**Table of electron affinity, band gap and ionisation energy, films that contain bismuth**

This table holds calculated electron affinity, band gap and ionisation energy for 15 films that contain bismuth. The method was HSE06@PBE, and the program was GPAW. Relaxation of the structures preceded these runs and used r2SCAN.

| crystal | crystal structure | film | electron affinity (eV) | band gap (eV) | ionisation energy (eV) |
|---|---|---|---|---|---|
| NaBiF6(001) | Fm-3m | 13.0 Å | 6.53 | 5.3 | 11.79 |
| SrBi2O6(11-20) | P-31m | 8.4 Å | 5.95 | 2.3 | 8.25 |
| BiPO4(001) | Cmcm | 3.6 Å | 3.58 | 4.6 | 8.18 |
| NaBiF4(11-20) | R-3m | 8.0 Å | 1.75 | 5.8 | 7.57 |
| BiSI(010) | Pnma | 4.2 Å | 3.85 | 3.0 | 6.87 |
| BiSeI(010) | Pnma | 4.2 Å | 3.79 | 2.9 | 6.64 |
| Na3BiO4(010) | P2/c | 13.4 Å | 3.55 | 2.5 | 6.10 |
| CdBiS2Br(100) | C2/m | 19.9 Å | 3.94 | 1.7 | 5.63 |
| NaBiS2(11-20) | R-3m | 4.1 Å | 2.38 | 3.1 | 5.48 |
| Bi2SeO2(101) | I4/mmm | 11.1 Å | 3.00 | 2.1 | 5.14 |
| KBiS2(10-10) | R-3m | 7.2 Å | 4.05 | 1.1 | 5.10 |
| Li9Bi2Sb(001) | Immm | 14.0 Å | 2.83 | 1.3 | 4.11 |
| KMgBi(100) | P4/nmm | 9.7 Å | 2.71 | 1.0 | 3.70 |
| Ca4Bi2O(100) | I4/mmm | 9.4 Å | 2.62 | 0.6 | 3.27 |
| CaZnBiF(100) | P4/nmm | 8.4 Å | 2.37 | 0.6 | 2.92 |

- Of all entries, NaBiF6(001) shows the highest ionisation energy, 11.79 eV. At the other end is CaZnBiF(100), with 2.92 eV.
- A larger band gap usually goes with a higher ionisation energy in this table.
- Not all pairs follow the trend. NaBiS2(11-20) has a larger band gap than SrBi2O6(11-20) (3.1 eV vs. 2.3 eV). Its ionisation energy is lower, though: 5.48 eV vs. 8.25 eV.
- Group 1: the 4 crystals that contain sodium, mean ionisation energy 7.73 eV. Group 2: all others, mean ionisation energy 5.44 eV.